This table holds calculated band gap, shear modulus and mean nearest-neighbour distance for 12 crystals that contain magnesium. The calculations used PBEsol as implemented in VASP. The mean atomic mass is not a calculated result. It follows from the formula.

<table>
<tr><th>crystal</th><th>structure</th><th>band gap (eV)</th><th>shear modulus (GPa)</th><th>mean nearest-neighbour distance (Å)</th><th>mean atomic mass (u)</th></tr>
<tr><td>Mg4TiN4</td><td>P-43m</td><td>2.333</td><td>79</td><td>2.0671</td><td>22.35</td></tr>
<tr><td>MgVO3</td><td>Cmcm</td><td>0.892</td><td>35</td><td>1.8238</td><td>24.65</td></tr>
<tr><td>Mg5HgO6</td><td>P4/mmm</td><td>0.000</td><td>71</td><td>2.0850</td><td>34.84</td></tr>
<tr><td>Li2MgAg</td><td>P4/mmm</td><td>0.000</td><td>15</td><td>2.8583</td><td>36.51</td></tr>
<tr><td>Mg2HfTiO6</td><td>R3</td><td>3.800</td><td>83</td><td>1.9658</td><td>37.10</td></tr>
<tr><td>MgSnN2</td><td>P3m1</td><td>0.000</td><td>57</td><td>2.0464</td><td>42.76</td></tr>
<tr><td>Mg2ZnCdS4</td><td>Cm</td><td>2.080</td><td>20</td><td>2.3927</td><td>44.33</td></tr>
<tr><td>Li2Mg2BiAs</td><td>P-4m2</td><td>0.485</td><td>29</td><td>2.7494</td><td>57.73</td></tr>
<tr><td>MgZn2CdSe2S2</td><td>P2</td><td>1.508</td><td>22</td><td>2.4087</td><td>61.19</td></tr>
<tr><td>Mg2Zn2Te3S</td><td>Cm</td><td>1.058</td><td>18</td><td>2.5290</td><td>74.28</td></tr>
<tr><td>MgSnSe3</td><td>R-3</td><td>0.147</td><td>21</td><td>2.6554</td><td>75.99</td></tr>
<tr><td>MgCdTe2</td><td>P-4m2</td><td>1.423</td><td>13</td><td>2.7928</td><td>97.98</td></tr>
</table>

In most cases, the shear modulus is lower where the mean nearest-neighbour distance is larger. Compare Mg4TiN4 and MgVO3: mean nearest-neighbour distance 2.0671 Å against 1.8238 Å, shear modulus 79 GPa against 35 GPa. Despite the larger mean nearest-neighbour distance, Mg4TiN4 has the higher shear modulus. Mean shear modulus: 63 GPa for the 3 crystals that contain oxygen, 30 GPa for the rest.